**Computed mean nearest-neighbour distance and Poisson's ratio of crystals that contain tellurium**

Below are the mean nearest-neighbour distance and Poisson's ratio of 14 crystals that contain tellurium. None of these numbers are measured. They come from bond-order calculations done in LAMMPS.

```
crystal,structure,mean nearest-neighbour distance (Å),Poisson's ratio
Cd4TeSe3,P-43m,2.6467,0.3276
ZnCdTe2,R3m,2.6648,0.3164
Cd6TeSe5,R3,2.6286,0.3389
Cd2TeSe,Pmn2_1,2.6644,0.3150
ZnCdTe2,P-4m2,2.6746,0.3046
Zn3CdTe4,P-43m,2.6447,0.3167
ZnCd3Te4,P-43m,2.7052,0.3020
Zn5CdTe6,P31m,2.6247,0.3216
ZnCdTe2,I-42d,2.6672,0.3032
ZnTe,zinc blende,2.6105,0.3391
CdTe,wurtzite,2.8077,0.3132
Cd5Te4Se,R3m,2.7437,0.3130
Zn2CdTe3,C222_1,2.6500,0.3126
CdTe,zinc blende,2.8080,0.3134
```

In most cases, a crystal whose Poisson's ratio is higher has a mean nearest-neighbour distance that is smaller. The trend does not hold everywhere. CdTe (zinc blende) has a higher Poisson's ratio than ZnCdTe2 (I-42d) (0.3134 vs. 0.3032), and still its mean nearest-neighbour distance (2.8080 Å) is larger than that of ZnCdTe2 (I-42d) (2.6672 Å). ZnTe has the highest Poisson's ratio, at 0.3391, while ZnCd3Te4 has the lowest, at 0.3020.